## Calculated product of resistivity and mean free path, Drude plasma energy and volume per atom for crystals of the CsCl type

We calculated the product of resistivity and mean free path, Drude plasma energy and volume per atom of 8 crystals of the CsCl type with PBE+rVV10L, using VASP. The results are listed below.

\begin{tabular}{lrrr}
\hline
crystal & resistivity × mean free path (×10⁻¹⁶ Ω m²) & Drude plasma energy (eV) & volume per atom (Å³) \\
\hline
AlNi & 7.39 & 7.126 & 12.014 \\
TiRu & 15.36 & 4.768 & 14.477 \\
AlPt & 8.04 & 7.983 & 14.642 \\
ScRu & 6.35 & 7.367 & 16.389 \\
NbMo & 6.41 & 8.281 & 16.673 \\
ScPt & 7.43 & 7.158 & 17.839 \\
ScAg & 10.52 & 4.884 & 20.011 \\
ScCd & 11.51 & 4.117 & 21.859 \\
\hline
\end{tabular}

ScCd has the largest volume per atom in the table, 21.859 Å³, and AlNi has the smallest volume per atom, 12.014 Å³. No clear trend links the Drude plasma energy to the volume per atom across these crystals. Similar Drude plasma energies do not guarantee similar volumes per atom: AlNi has 7.126 eV and 12.014 Å³, ScPt has 7.158 eV and 17.839 Å³.